Crystals of 5 elements: band gap and volume per atom

I ran WC calculations in GPAW 26.7.0 for 11 crystals of 5 elements. The table gives their band gap and volume per atom. The mean atomic mass is simply taken from the composition.

| crystal | structure | mean atomic mass (u) | band gap (eV) | volume per atom (Å³) |
|---|---|---|---|---|
| ZnAlInTe2S2 | C2 | 75.2 | 0.9 | 26.684 |
| CdAgAuSiSe4 | I-4 | 95.2 | 0.0 | 25.000 |
| Al3Ga3Sb2As3P | P31m | 65.8 | 0.9 | 24.271 |
| Al2Ga2SbAs2P | Aem2 | 62.0 | 0.6 | 23.664 |
| AlGaIn2AsP3 | Amm2 | 61.8 | 0.7 | 23.431 |
| Mg2ZnCdSeS3 | Amm2 | 50.2 | 1.5 | 22.989 |
| Ba2NaLiPd2H6 | P-3m1 | 43.6 | 1.2 | 14.937 |
| BaSrHfTiO6 | F-43m | 54.7 | 2.5 | 13.181 |
| BaCaCoWO6 | F-43m | 51.6 | 0.0 | 12.380 |
| ScAlGaInO6 | R3 | 35.2 | 3.1 | 10.507 |
| MgZnAl2Ga2O8 | Imm2 | 29.4 | 3.4 | 10.074 |

4 crystals in the table contain oxygen. Their mean band gap is 2.2 eV, against 0.8 eV for the others. Mean atomic mass and band gap mostly move in opposite directions. Where the mean atomic mass is higher, the band gap is usually smaller. ZnAlInTe2S2 is one case that doesn't fit. Its mean atomic mass of 75.2 u is higher than the 51.6 u of BaCaCoWO6. Its band gap of 0.9 eV is larger than the 0.0 eV of BaCaCoWO6.